# Exercise: elastic constant C13, elastic constant C33 and Debye temperature for a set of crystals that contain hafnium

Here 17 crystals that contain hafnium are set out with their elastic constant C13, elastic constant C33 and Debye temperature. None of these figures is measured: each was computed with PET-MAD-S 1.6 in UPET.

```json
[
  {"crystal": "Hf3PtS8 (R-3m)", "C13 (GPa)": 21, "C33 (GPa)": 99.3, "elastic Debye temperature (K)": 247.7},
  {"crystal": "NaHfCuN2 (P-4m2)", "C13 (GPa)": 24, "C33 (GPa)": 90.7, "elastic Debye temperature (K)": 282.6},
  {"crystal": "HfAgGe (I4/mmm)", "C13 (GPa)": 74, "C33 (GPa)": 199.2, "elastic Debye temperature (K)": 285.7},
  {"crystal": "HfNbGe2 (P4/mmm)", "C13 (GPa)": 35, "C33 (GPa)": 351.3, "elastic Debye temperature (K)": 305.0},
  {"crystal": "HfWSiC (R3m)", "C13 (GPa)": 150, "C33 (GPa)": 391.2, "elastic Debye temperature (K)": 379.6},
  {"crystal": "HfTa2N3 (P-3m1)", "C13 (GPa)": 209, "C33 (GPa)": 357.7, "elastic Debye temperature (K)": 391.3},
  {"crystal": "Hf3Al2WC2 (P3m1)", "C13 (GPa)": 86, "C33 (GPa)": 274.0, "elastic Debye temperature (K)": 434.0},
  {"crystal": "Hf4SiC3 (P6_3/mmc)", "C13 (GPa)": 118, "C33 (GPa)": 287.7, "elastic Debye temperature (K)": 445.4},
  {"crystal": "Hf4CN2 (I-4m2)", "C13 (GPa)": 76, "C33 (GPa)": 411.8, "elastic Debye temperature (K)": 459.3},
  {"crystal": "HfTa2MoC4 (R3m)", "C13 (GPa)": 179, "C33 (GPa)": 393.8, "elastic Debye temperature (K)": 505.9},
  {"crystal": "HfNbN2 (P6_3/mmc)", "C13 (GPa)": 181, "C33 (GPa)": 430.4, "elastic Debye temperature (K)": 507.2},
  {"crystal": "Zr2HfN3 (P-3m1)", "C13 (GPa)": 148, "C33 (GPa)": 338.6, "elastic Debye temperature (K)": 541.9},
  {"crystal": "HfNb2WN4 (P-6m2)", "C13 (GPa)": 118, "C33 (GPa)": 531.7, "elastic Debye temperature (K)": 556.9},
  {"crystal": "HfMo3N4 (P-6m2)", "C13 (GPa)": 149, "C33 (GPa)": 510.2, "elastic Debye temperature (K)": 563.3},
  {"crystal": "HfTiCN (P3m1)", "C13 (GPa)": 103, "C33 (GPa)": 508.9, "elastic Debye temperature (K)": 570.9},
  {"crystal": "ZrHfVN3 (P3m1)", "C13 (GPa)": 159, "C33 (GPa)": 395.3, "elastic Debye temperature (K)": 577.1},
  {"crystal": "ZrHfTi2N4 (R-3m)", "C13 (GPa)": 159, "C33 (GPa)": 384.8, "elastic Debye temperature (K)": 628.5}
]
```

The elastic constant C33 and the Debye temperature broadly rise together: the crystals with a higher elastic constant C33 are, for the most part, those with a higher Debye temperature. Compare HfNbN2 with ZrHfTi2N4. The elastic constant C33 of HfNbN2 is higher (430.4 GPa against 384.8 GPa), while its Debye temperature is lower (507.2 K against 628.5 K). A further case runs against the trend. For HfWSiC the elastic constant C33 is 391.2 GPa and for Zr2HfN3 it is 338.6 GPa, so HfWSiC has the higher elastic constant C33. Even so, the Debye temperature of HfWSiC, 379.6 K, is lower than the 541.9 K of Zr2HfN3. The highest Debye temperature in the table belongs to ZrHfTi2N4, at 628.5 K, and the lowest to Hf3PtS8, at 247.7 K.